### Calculated band gap on the k-point mesh and net spin moment per atom of crystals that contain oxygen

Calculations with r2SCAN in VASP 6.6.1 gave the band gap on the k-point mesh and net spin moment per atom of 9 crystals that contain oxygen, which are collected in this table. All crystals were taken in structures that had already been relaxed with PBE+U. Gaps under 0.1 eV are given as zero. The mean atomic mass was taken from the formula and was not calculated.

| crystal | gap on the k-point mesh (eV) | net moment per atom (μB) | mean atomic mass (u) |
|---|---|---|---|
| CrIr2O6 (P4_2/mnm) | 0.00 | 0.2 | 59.2 |
| KV2NiO7 (P2/c) | 0.36 | 0.1 | 28.3 |
| Li2CrGeO5 (Pmn2_1) | 0.46 | 0.2 | 24.3 |
| LiLa4VO8 (Cmmm) | 0.61 | 0.0 | 53.0 |
| ZnCdFe4O8 (Pmmn) | 0.75 | 0.0 | 37.8 |
| Sr4MnFeO6 (Cc) | 0.86 | 0.1 | 46.4 |
| Ba2InCoO5 (Imma) | 0.89 | 0.0 | 58.7 |
| NiMoPb2O6 (I4/m) | 1.87 | 0.0 | 66.5 |
| LiCrGeO4 (Pnma) | 2.18 | 0.4 | 27.9 |

Of the crystals in the table, LiCrGeO4 had the largest band gap on the k-point mesh, at 2.18 eV, and CrIr2O6 the smallest, at 0.00 eV. Within this table, no clear connection was found between the net spin moment per atom of a crystal and its band gap on the k-point mesh.